Listed here are the minimum optical phonon frequency, maximum zone-centre phonon frequency without LO shift and formation energy of 9 crystals of space group Cm, as obtained from MACE-MPA-0+D3(BJ) calculations run in MACE. One column, the mean atomic mass, comes from the formula rather than from the calculations.

| crystal | min. optical phonon at Γ (cm⁻¹) | mean atomic mass (u) | max. phonon at Γ, no LO shift (cm⁻¹) | formation energy (eV/atom) |
|---|---|---|---|---|
| CdGe2SnN4 | -75 | 54.05 | 767.34 | 0.0238 |
| Pt2SnSe3S3 | 59 | 93.55 | 326.14 | -0.4293 |
| LiAsSe2 | 51 | 59.95 | 268.81 | -0.6092 |
| In2GeSnO7 | 77 | 48.45 | 855.71 | -1.7909 |
| AlInO3 | 34 | 37.96 | 767.73 | -2.3714 |
| ScAlGa2O6 | 54 | 30.74 | 736.65 | -2.6973 |
| Sc2SiGeO7 | 92 | 27.51 | 1027.93 | -3.0766 |
| La2SiGeO7 | 52 | 44.59 | 922.30 | -3.1017 |
| Y2SiGeO7 | 96 | 35.50 | 968.59 | -3.1373 |

As a rule, the formation energy is lower where the maximum zone-centre phonon frequency without LO shift is higher, though the rule is not strict. The tendency does not hold for CdGe2SnN4 and LiAsSe2. With 767.34 cm⁻¹ against 268.81 cm⁻¹, CdGe2SnN4 has the higher maximum zone-centre phonon frequency without LO shift, but with 0.0238 eV/atom against -0.6092 eV/atom, its formation energy is higher. In2GeSnO7 and ScAlGa2O6 form a further exception. Of the two, In2GeSnO7 has the higher maximum zone-centre phonon frequency without LO shift, 855.71 cm⁻¹ versus 736.65 cm⁻¹ for ScAlGa2O6. Its formation energy, however, is higher: -1.7909 eV/atom for In2GeSnO7 and -2.6973 eV/atom for ScAlGa2O6. By convention, imaginary phonon frequencies are listed in the table as negative numbers. Any such entry indicates that the structure, as built here, is not stable.